## Density of states near the Fermi level and work function of films with (10-10) faces from calculation

We calculated the density of states near the Fermi level and work function of 7 films with (10-10) faces with PBE in GPAW. The results are collected in the table.

\begin{tabular}{lrrrr}
\hline
crystal & crystal structure & film & DOS within 0.2 eV of the Fermi level (states/eV per atom) & work function (eV) \\
\hline
Ti(10-10) & – & 11 Å, Ti at the surface & 1.329 & 3.5 \\
TiTaB2(10-10) & R-3m & 5.6 Å & 0.534 & 4.0 \\
SiPb(10-10) & wurtzite & 15.3 Å & 0.106 & 4.4 \\
NiCuTe2(10-10) & P-3m1 & 7.2 Å & 0.910 & 4.7 \\
NiPtTe2(10-10) & P-3m1 & 10.8 Å & 0.625 & 4.7 \\
HfNi2Sb(10-10) & P6\_3/mmc & 7.3 Å & 0.591 & 3.9 \\
Pt3PbSb2(10-10) & – & 11 Å, Pb at the surface & 0.477 & 3.9 \\
\hline
\end{tabular}

A plot of the density of states near the Fermi level against the work function would show no clear trend for this set.